The following table holds calculated values of the maximum atomic spin moments for 14 crystals that contain hydrogen. The calculations were done with PBE in VASP. No calculation was needed for the mean atomic mass, since it follows from the formula.

| crystal | max. spin moment of an atom (μB) | mean atomic mass (u) |
|---|---|---|
| MnHI (P6_3/mmc) | 4.4 | 60.9 |
| VHI (P6_3/mmc) | 2.6 | 59.6 |
| TiHI (P6_3/mmc) | 1.5 | 58.6 |
| Ni4HCl (P2/m) | 0.5 | 45.2 |
| Ru2PbAs2H2O10 (C2/m) | 0.8 | 42.4 |
| Ni2H (R-3m) | 0.2 | 39.5 |
| K2OsH5Br (I4mm) | 1.2 | 39.3 |
| ZrFeH2 (Cmmm) | 1.6 | 37.3 |
| Fe2PbAs2H2O10 (C2/m) | 3.9 | 37.1 |
| LiTiPbH6 (F-43m) | 0.4 | 29.8 |
| GdH3O3 (P6_3/m) | 6.8 | 29.8 |
| PrYH6 (P4/mmm) | 1.9 | 29.5 |
| Ba2CoH6O6 (P2_1/c) | 2.6 | 29.0 |
| CeH3O3 (P6_3/m) | 1.0 | 27.3 |

When the crystals are compared by maximum atomic spin moment and by mean atomic mass, no clear connection between the two is found. The maximum atomic spin moment is largest for GdH3O3 (6.8 μB) and smallest for Ni2H (0.2 μB).